Product of resistivity and mean free path, density and c-axis Drude plasma energy in a set of crystals that contain titanium

For 19 crystals that contain titanium, the table gives the product of resistivity and mean free path, density and c-axis Drude plasma energy. These values come from calculations with PBEsol, carried out in the unnamed plane-wave code.

| crystal | resistivity × mean free path (×10⁻¹⁶ Ω m²) | density (g/cm³) | c-axis Drude plasma energy (eV) |
|---|---|---|---|
| TiVB2 (P4/mmm) | 8.5 | 4.8 | 6.0 |
| Ti3CN (R3m) | 14.0 | 5.0 | 2.7 |
| TiNbCu2 (P-6m2) | 9.1 | 7.8 | 4.4 |
| ScTi5 (P-62m) | 17.3 | 4.5 | 2.4 |
| TiNbGe (P3m1) | 14.5 | 7.0 | 1.4 |
| TiCuRuW (P4mm) | 16.3 | 11.7 | 2.5 |
| TiAl2 (P-3m1) | 7.7 | 3.5 | 4.6 |
| Ti2AlCu (P4mm) | 11.9 | 5.2 | 3.0 |
| TiMoGe (R3m) | 21.8 | 7.5 | 1.9 |
| TiAlPt2 (P4mm) | 17.2 | 12.5 | 4.0 |
| TiCuRhW (P4mm) | 12.4 | 11.7 | 3.0 |
| Ti2VC3 (P-3m1) | 12.7 | 5.3 | 4.3 |
| Ti2VCN2 (P3m1) | 9.1 | 5.6 | 5.2 |
| Ti3Ag (I4/mmm) | 9.8 | 6.4 | 2.8 |
| TiAlCN (R3m) | 64.8 | 4.5 | 1.9 |
| ScTiN2 (R-3m) | 9.7 | 5.0 | 5.8 |
| ZrTiSi (P4/nmm) | 12.0 | 5.4 | 2.8 |
| TiTaCu2 (P4/mmm) | 10.8 | 10.4 | 3.7 |
| TiNbMoC2 (R3m) | 14.7 | 7.3 | 4.1 |

The highest c-axis Drude plasma energy in the table belongs to TiVB2, at 6.0 eV, and the lowest to TiNbGe, at 1.4 eV. As a rule, though not a strict one, the crystals with a larger product of resistivity and mean free path are those with a lower c-axis Drude plasma energy. One exception is TiNbMoC2 compared with Ti3Ag. Although the product of resistivity and mean free path of TiNbMoC2 is larger, at 14.7 ×10⁻¹⁶ Ω m² against 9.8 ×10⁻¹⁶ Ω m², its c-axis Drude plasma energy of 4.1 eV is higher than the 2.8 eV of Ti3Ag. TiAlPt2 and ZrTiSi also fail to follow the pattern. The values 17.2 ×10⁻¹⁶ Ω m² and 12.0 ×10⁻¹⁶ Ω m² give TiAlPt2 the larger product of resistivity and mean free path, but TiAlPt2 reaches a c-axis Drude plasma energy of 4.0 eV, which is higher than the 2.8 eV of ZrTiSi.